## Table of Fermi velocities for crystals that contain nickel

FLEUR MaX-R8.1 calculations with WC supplied the Fermi velocities of the 10 crystals that contain nickel tabulated below. The geometries used here come from an earlier relaxation with PBEsol. The mean atomic mass is not a calculated result. It follows from the chemical formula.

```
crystal	structure	mean Fermi velocity (×10⁵ m/s)	mean atomic mass (u)
VNiCu	Imm2	3.539	57.73
NiAg3	P4/mmm	5.440	95.58
NiAg3	Cu3Au type	4.938	95.58
AlCoNiCu	I-4m2	1.825	52.04
BeFeNiSi	F-43m	2.943	37.91
ZnNi2Cu	Heusler	5.995	61.58
Ni3Si	Cu3Au type	1.680	51.04
LiNi2Sn	Heusler	5.345	60.76
HfGaNi2	Heusler	3.620	91.40
V2Ni	antifluorite	2.440	53.53
```

Between Ni3Si, at 1.680 ×10⁵ m/s, and ZnNi2Cu, at 5.995 ×10⁵ m/s, lie all other Fermi velocities of the table. Crystals with a higher mean atomic mass tend to have a higher Fermi velocity as well. Against the trend, NiAg3 (Cu3Au type) combines a higher mean atomic mass than ZnNi2Cu (95.58 u versus 61.58 u) with a lower Fermi velocity (4.938 ×10⁵ m/s versus 5.995 ×10⁵ m/s).